Calculations with r2SCAN+D4 in the unnamed plane-wave code provided the minimum direct gap, mean nearest-neighbour distance and surface energy for the 10 films with (110) faces in the following table.

\begin{tabular}{lrrrrr}
\hline
crystal & crystal structure & film & minimum direct gap (eV) & mean nearest-neighbour distance (Å) & surface energy (J/m²) \\
\hline
CdTe(110) & zinc blende & 11.7 Å & 1.749 & 2.7910 & 0.3 \\
GaSb(110) & zinc blende & 11.0 Å & 1.089 & 2.6314 & 0.7 \\
ZnTe(110) & zinc blende & 6.6 Å & 2.310 & 2.5918 & 0.4 \\
BeTe(110) & zinc blende & 5.9 Å & 2.267 & 2.3868 & 0.6 \\
AgGaS2(110) & I-42d & 8.2 Å & 2.269 & 2.2941 & 0.6 \\
Cu2SiS3(110) & Cmc2\_1 & 10.9 Å & 1.832 & 2.1454 & 0.6 \\
Mg3ZnO4(110) & P4/mmm & 4.2 Å & 3.432 & 2.0949 & 1.1 \\
MgO(110) & rock salt & 7.5 Å & 2.539 & 2.0297 & 2.6 \\
MgF2(110) & rutile & 16.4 Å & 6.992 & 1.9526 & 0.9 \\
BP(110) & zinc blende & 9.6 Å & 1.785 & 1.9242 & 2.3 \\
\hline
\end{tabular}

There is a tendency for the surface energy to be lower where the mean nearest-neighbour distance is larger. One case against the tendency: GaSb(110), with a larger mean nearest-neighbour distance than BeTe(110) (2.6314 Å against 2.3868 Å), has a surface energy of 0.7 J/m², which is higher than the 0.6 J/m² of BeTe(110).